Calculated formation energy and volume per atom for crystals that contain niobium

The following table gives calculated formation energy and volume per atom for 9 crystals that contain niobium. The calculations used r2SCAN+SOC and were carried out with the unnamed plane-wave code. Unlike the other columns, the mean atomic mass is obtained from the formula alone.

| crystal | structure | formation energy (eV/atom) | mean atomic mass (u) | volume per atom (Å³) |
|---|---|---|---|---|
| Ti7NbC4 | R3m | −0.765 | 39.7 | 13.5 |
| NbAlC | P4/nmm | −0.314 | 44.0 | 13.1 |
| TaNbN2 | P-6 | −1.348 | 75.5 | 11.4 |
| Nb3Ru | Fm-3m | −0.238 | 94.9 | 16.6 |
| TiTaNb2 | Heusler | 0.050 | 103.7 | 17.7 |
| Nb3W | Fm-3m | −0.015 | 115.6 | 17.3 |
| Nb3AgPtW3 | Pmmm | 0.118 | 141.6 | 16.7 |
| NbPt | NiAs type | −0.244 | 144.0 | 18.9 |
| TaNbBi2 | Cm | 0.443 | 173.0 | 22.9 |

Values of the formation energy lie between −1.348 eV/atom, for TaNbN2, and 0.443 eV/atom, for TaNbBi2. In general, a larger volume per atom is accompanied by a higher formation energy, with some exceptions. NbPt and Nb3AgPtW3 run against the tendency: with a volume per atom of 18.9 Å³ against 16.7 Å³, NbPt has the larger volume per atom, whereas its formation energy, −0.244 eV/atom against 0.118 eV/atom, is lower.